**Minimum direct gaps of crystals that contain silicon**

We calculate the minimum direct gaps of 8 crystals that contain silicon with rev-vdW-DF2 in CP2K and collect the values in the table below. We take the crystal structures from an earlier relaxation with PBEsol. The formula alone fixes the mean atomic mass, so it is not a calculated result.

```
crystal  structure  mean atomic mass (u)  minimum direct gap (eV)
Ru2SiGe       P2_1                 75.71                     0.29
Fe2Si3       P-4c2                 39.19                     0.27
Y2Si2O7     P2_1/c                 31.45                     5.00
Si4SnC5       P3m1                 29.11                     2.51
TiSiC2        P3m1                 24.99                     0.66
MgSiN2        R-3m                 20.10                     5.13
Mg2SiO4     spinel                 20.10                     5.06
SiC       wurtzite                 20.05                     4.10
```

Crystals with a higher mean atomic mass mostly have a smaller minimum direct gap. Compare Y2Si2O7 with TiSiC2: Y2Si2O7 has the higher mean atomic mass (31.45 u versus 24.99 u) but the larger minimum direct gap (5.00 eV versus 0.66 eV). MgSiN2 has the largest minimum direct gap in the table, 5.13 eV, and Fe2Si3 the smallest, 0.27 eV.